# Calculated values of electron affinity, surface energy, ionisation energy and minimum direct gap for films with (11-20) faces that contain carbon

This table collects our PBE results for the electron affinity, surface energy, ionisation energy and minimum direct gap of 12 films with (11-20) faces that contain carbon. We run all calculations in GPAW.

```
crystal           crystal structure    film  electron affinity (eV)  surface energy (J/m²)  ionisation energy (eV)  minimum direct gap (eV)
CaCN2(11-20)                   R-3m   3.7 Å                     1.9                   0.50                    5.41                    3.467
Al2CO(11-20)                  P-6m2   6.9 Å                     2.9                   1.23                    5.21                    2.521
MgSnTeC(11-20)                  R3m   3.9 Å                     3.7                   0.30                    4.88                    1.309
K2PdC2(11-20)                 P-3m1   7.8 Å                     2.1                   0.36                    2.95                    0.883
In2CO(11-20)                   P3m1   3.7 Å                     4.8                   0.70                    5.14                    0.832
BaCd2TeC(11-20)                P3m1   6.6 Å                     3.4                   0.34                    4.15                    0.755
Si3GeSnC3(11-20)               P3m1   6.8 Å                     4.1                   0.81                    4.56                    0.599
Rb2PtC2(11-20)                P-3m1   8.2 Å                     1.9                   0.34                    2.34                    0.590
Si3Ge4C(11-20)                 P3m1   3.8 Å                     4.3                   0.62                    4.86                    0.573
Rb4AuIrC4(11-20)              P-3m1  11.0 Å                     1.4                   0.26                    1.88                    0.509
K2Ge2CS(11-20)                 P3m1   7.0 Å                     1.3                  −0.26                    1.67                    0.396
Si3SnC4(11-20)                 P3m1   8.1 Å                     4.7                   1.98                    4.95                    0.330
```

The surface energy tends to rise with the ionisation energy: where the ionisation energy is higher, the surface energy is mostly higher too. CaCN2(11-20) and Si3GeSnC3(11-20) go against this tendency. The ionisation energy of CaCN2(11-20) is higher (5.41 eV against 4.56 eV), yet its surface energy is lower (0.50 J/m² against 0.81 J/m²). K2Ge2CS(11-20) gives the lowest surface energy we find in this table, −0.26 J/m², while Si3SnC4(11-20) gives the highest surface energy, 1.98 J/m².